## Calculated lattice parameter a and density of states near the Fermi level for crystals of space group P3m1 that contain carbon

The values of lattice parameter a and density of states near the Fermi level shown here for 16 crystals of space group P3m1 that contain carbon were obtained from calculations with PBEsol, run in GPAW. The mean atomic mass depends only on the formula of a crystal and is therefore not part of the calculated results.

| crystal | mean atomic mass (u) | a (Å) | DOS within 0.2 eV of the Fermi level (states/eV per atom) |
|---|---|---|---|
| Ge5Pb2C | 98.70 | 4.00 | 0.299 |
| GeSn4C3 | 72.94 | 3.67 | 0.258 |
| TaGe2Pb2C | 125.44 | 3.53 | 0.585 |
| SiGe4C3 | 44.33 | 3.44 | 0.278 |
| ZrTa2SiC4 | 66.16 | 3.34 | 0.597 |
| VSiSnC | 52.44 | 3.32 | 0.577 |
| Zr2HfCN2 | 66.83 | 3.24 | 0.290 |
| Ti2VSiC4 | 27.85 | 3.23 | 0.455 |
| Si3SnPbC3 | 55.77 | 3.21 | 0.246 |
| ZrHfWC3 | 81.60 | 3.20 | 0.254 |
| ZrNbWC3 | 67.33 | 3.16 | 0.357 |
| HfNbWC3 | 81.88 | 3.16 | 0.346 |
| TiSi2C3 | 23.34 | 3.14 | 0.340 |
| TiAl2W3C2 | 84.67 | 2.99 | 0.418 |
| HfMoCO | 75.61 | 2.96 | 0.383 |
| Ta4WCN4 | 97.57 | 2.93 | 0.213 |

The lattice parameter a and the density of states near the Fermi level vary largely independently of one another across the table. Separating the table into crystals that contain tantalum and those that do not gives mean densities of states near the Fermi level of 0.465 states/eV per atom for the 3 in the first group and 0.346 states/eV per atom for the rest.